The table lists the band gap, effective electron mass and effective hole mass of 8 crystals that contain oxygen, calculated with PBEsol in GPAW 26.7.0.

```
crystal       structure  band gap (eV)  electron mass (mₑ)  hole mass (mₑ)
TiHgB2O6            R-3           2.22               1.069             1.0
NaTiSnBiO6           R3           2.27               0.728             1.5
K2WO4              C2/m           4.55               0.580             3.0
CaHfAl2O6        P4/mmm           2.16               0.561             0.8
Ta2Sn2Pb4O13       Imm2           1.39               0.330             1.2
BSbO4          I4_1/amd           1.65               0.275             1.7
Zn3In2GeO8           Cm           0.81               0.187             3.1
HfSnSO2          P4/mmm           0.65               0.122             0.1
```

K2WO4 had the largest band gap in the table (4.55 eV), and HfSnSO2 had the smallest band gap (0.65 eV). Crystals with a larger effective electron mass mostly had a larger band gap as well. TiHgB2O6 and K2WO4 did not follow this tendency. TiHgB2O6 had the larger effective electron mass of the two (1.069 mₑ against 0.580 mₑ), but its band gap of 2.22 eV was smaller than the 4.55 eV of K2WO4. The band gaps here were calculated with PBEsol, which usually gives smaller values than measurement. The calculations did not settle whether every crystal listed can be made. Some are known only on paper.